### Computed values of band gap and mean nearest-neighbour distance for crystals that contain boron

Calculations with LDA in ABINIT 10.8.3 were carried out for 16 crystals that contain boron, and the resulting band gap and mean nearest-neighbour distance are tabulated below.

\begin{tabular}{lrrr}
\hline
crystal & structure & band gap (eV) & mean nearest-neighbour distance (Å) \\
\hline
In3BSb4 & P-43m & 0.000 & 2.4990 \\
AlBAs2 & P-6m2 & 0.000 & 2.1628 \\
Cr2B & I4/mcm & 0.000 & 2.1393 \\
BSb & Fmm2 & 0.000 & 2.1149 \\
Mn2B & I4/mcm & 0.000 & 2.0892 \\
ZrAl2B6 & R-3m & 0.000 & 1.9669 \\
HfAlB4 & Pmmm & 0.000 & 1.9558 \\
BAs & Fmm2 & 0.000 & 1.9253 \\
VB2 & P6/mmm & 0.000 & 1.8926 \\
AlBN2 & R-3m & 2.930 & 1.8461 \\
BP & Fmm2 & 0.000 & 1.8327 \\
BN & rock salt & 1.615 & 1.7313 \\
AlB2PN2 & P3m1 & 0.000 & 1.6381 \\
BPO4 & I-4 & 7.549 & 1.4635 \\
BN & Fmm2 & 3.297 & 1.4366 \\
BNO4 & I-4 & 6.588 & 1.3808 \\
\hline
\end{tabular}

The largest mean nearest-neighbour distance in the table is found for In3BSb4, at 2.4990 Å, and the smallest mean nearest-neighbour distance for BNO4, at 1.3808 Å. Crystals with a larger band gap are generally found to have a smaller mean nearest-neighbour distance, although the trend is not followed in every case. An exception to this is found in AlBN2 and AlB2PN2. The band gap of AlBN2 is larger (2.930 eV against 0.000 eV), yet its mean nearest-neighbour distance is larger, at 1.8461 Å compared with 1.6381 Å.

Band gaps obtained with LDA tend to fall below the measured values.